12 crystals that contain antimony. Columns: volume per atom and density. Values calculated with PBE, run in VASP. The mean atomic mass needs no calculation and is given from the formula.

| crystal | structure | volume per atom (Å³) | density (g/cm³) | mean atomic mass (u) |
|---|---|---|---|---|
| Be3SbP | Pm-3m | 15.22 | 3.92 | 36 |
| Sb2P3H | I4/mmm | 22.73 | 4.11 | 56 |
| NiSbH | P6_3/mmc | 12.67 | 7.93 | 60 |
| ScSb2P3 | P4/mmm | 22.46 | 4.70 | 64 |
| Ge4Sb2O | I4/mmm | 22.86 | 5.71 | 79 |
| Ga5Sb2As3 | I-4m2 | 26.14 | 5.19 | 82 |
| ScSb3S | Pm-3m | 31.58 | 4.65 | 88 |
| AlIn3Sb2 | R-3m | 44.98 | 3.78 | 102 |
| InSb | WC type | 29.83 | 6.58 | 118 |
| Sn2Sb3Te | I4/mmm | 30.59 | 6.61 | 122 |
| PbSb3 | Cu3Au type | 29.00 | 8.20 | 143 |
| SnBi2Sb2 | Ibam | 33.47 | 7.74 | 156 |

Where the mean atomic mass is higher, the volume per atom is mostly larger too. Counterexample: mean atomic mass of PbSb3 is higher than that of ScSb3S (143 u, 88 u), yet the volume per atom of PbSb3 is smaller (29.00 Å³, 31.58 Å³). One more deviation concerns Sn2Sb3Te and AlIn3Sb2. Of the two, Sn2Sb3Te has the higher mean atomic mass, 122 u to 102 u. Its volume per atom (30.59 Å³) is nevertheless smaller than that of AlIn3Sb2 (44.98 Å³). The 3 crystals that contain phosphorus average 20.14 Å³ in volume per atom. The others average 29.01 Å³. AlIn3Sb2 has the largest volume per atom in the table, 44.98 Å³. NiSbH has the smallest, 12.67 Å³.